The table below lists the maximum atomic spin moment and gap between filled and empty levels of 13 aluminium vacancies, which we calculate with r2SCAN in VASP 6.6.1. The crystal structures used here are relaxed beforehand with PBE.

| crystal | crystal structure | defect | max. spin moment of an atom (μB) | gap between filled and empty levels (eV) |
|---|---|---|---|---|
| Al3GaO6 | Cm | Al vacancy (site 2 of 3), cell of 29 atoms | 0.53 | 0.000 |
| Zn2Al3InO8 | Cm | Al vacancy (site 1 of 3), cell of 27 atoms | 0.55 | 0.000 |
| Al3InO6 | R3 | Al vacancy (site 2 of 3), cell of 39 atoms | 0.38 | 0.000 |
| Al2O3 | R-3c | Al vacancy, cell of 39 atoms | 0.45 | 0.000 |
| Al4SbAs3 | R3m | Al vacancy (site 3 of 4), cell of 31 atoms | 0.23 | 0.000 |
| Be2Al3GaO8 | Pm | Al vacancy (site 1 of 3), cell of 41 atoms | 0.84 | 0.000 |
| ScAlO3 | R3c | Al vacancy, cell of 39 atoms | 0.46 | 0.247 |
| AlGa2N3 | P3m1 | Al vacancy (site 1 of 2), cell of 35 atoms | 0.51 | 0.265 |
| Al3GaB2N6 | Cm | Al vacancy (site 2 of 3), cell of 35 atoms | 0.57 | 0.298 |
| CrAl3O6 | R3 | Al vacancy (site 3 of 3), cell of 39 atoms | 2.85 | 0.337 |
| InAlN2 | R3m | Al vacancy, cell of 27 atoms | 0.48 | 0.441 |
| ScAlN2 | P-4m2 | Al vacancy, cell of 31 atoms | 0.43 | 0.526 |
| Al5GaN6 | R3 | Al vacancy (site 1 of 3), cell of 47 atoms | 0.47 | 0.850 |

In this table, gap between filled and empty levels and maximum atomic spin moment show no clear relation. On average, the gap between filled and empty levels comes to 0.476 eV for the 5 crystals that contain nitrogen and to 0.073 eV for the rest.